**Band gap and elastic constant C33 of crystals that contain sulfur**

Here we have 18 crystals that contain sulfur. For each one, the band gap and elastic constant C33 were calculated with r2SCAN+D3(BJ) in GPAW.

\begin{tabular}{lrrr}
\hline
crystal & structure & band gap (eV) & C33 (GPa) \\
\hline
Zn4TeS3 & P3m1 & 0.84 & 143.0 \\
Zn3HgSe2S2 & P3m1 & 1.22 & 129.0 \\
Zn2SeS & P-4m2 & 2.26 & 101.6 \\
ZnHg2Te2S & P3m1 & 0.00 & 90.8 \\
Cd2SeS & P-4m2 & 1.24 & 69.2 \\
LiInS2 & I-42d & 2.75 & 61.4 \\
TaS2 & CdI2 type & 0.00 & 51.1 \\
HfTiS4 & P3m1 & 0.63 & 41.1 \\
ZrS2 & CdI2 type & 1.16 & 40.5 \\
GaInS2 & P-6m2 & 1.53 & 39.1 \\
ZrHfS4 & P3m1 & 1.27 & 36.7 \\
HfPtS4 & P3m1 & 1.03 & 36.1 \\
HfSnS4 & P3m1 & 1.49 & 33.6 \\
SiS2 & P4\_2/nmc & 1.93 & 31.0 \\
SnSeS & P-3m1 & 0.92 & 29.0 \\
GeS2 & P4\_2/nmc & 1.52 & 28.6 \\
PtS2 & CdI2 type & 0.71 & 25.0 \\
HS & P4\_12\_12 & 3.84 & 16.9 \\
\hline
\end{tabular}

In the table, Zn4TeS3 has the highest elastic constant C33. That value is 143.0 GPa. At the other end sits HS, with 16.9 GPa. For these crystals, the band gap and the elastic constant C33 show no clear link. Compare Zn3HgSe2S2 and Cd2SeS. Their band gap is nearly the same, 1.22 eV and 1.24 eV. Their elastic constant C33 is clearly different, 129.0 GPa and 69.2 GPa. Now split the table. 4 crystals contain zinc. Their mean elastic constant C33 is 116.1 GPa. The others average 38.5 GPa.